Listed below are 16 crystals that contain aluminium together with their mean nearest-neighbour distance and density. Each value comes from a calculation with GFN1-xTB in tblite.

```
crystal             mean nearest-neighbour distance (Å)  density (g/cm³)
AlGa7As6N2 (R3)                                  2.2234              5.5
AlIn2P3 (P-3m1)                                  2.6405              5.1
AlGa3As3N (Cm)                                   2.2012              4.9
AlGa3As3N (Pmm2)                                 2.3205              4.9
Al2Ga2SbAs3 (P3m1)                               2.4722              4.7
Al2Ga2As3N (Amm2)                                2.2431              4.5
AlGa4InAs3P3 (P1)                                2.4307              4.4
Al3Ga2As5 (Imm2)                                 2.4303              4.4
AlGaIn2AsP3 (Pm)                                 2.4661              4.2
AlGaIn4P6 (P3m1)                                 2.4916              4.1
Al4Ga3As5P2 (Cm)                                 2.4077              4.0
AlAs (zinc blende)                               2.4148              3.9
Al3GaAs3P (Pmm2)                                 2.3999              3.8
Al5GaP6 (P3m1)                                   2.4050              2.5
AlB3P2N2 (Imm2)                                  1.7318              2.3
AlB5PN5 (Amm2)                                   1.5097              2.3
```

In this table, the density and the mean nearest-neighbour distance show no clear relation to each other. It should be kept in mind that some of these crystals exist only on paper. Calculations like these cannot show whether they can be made.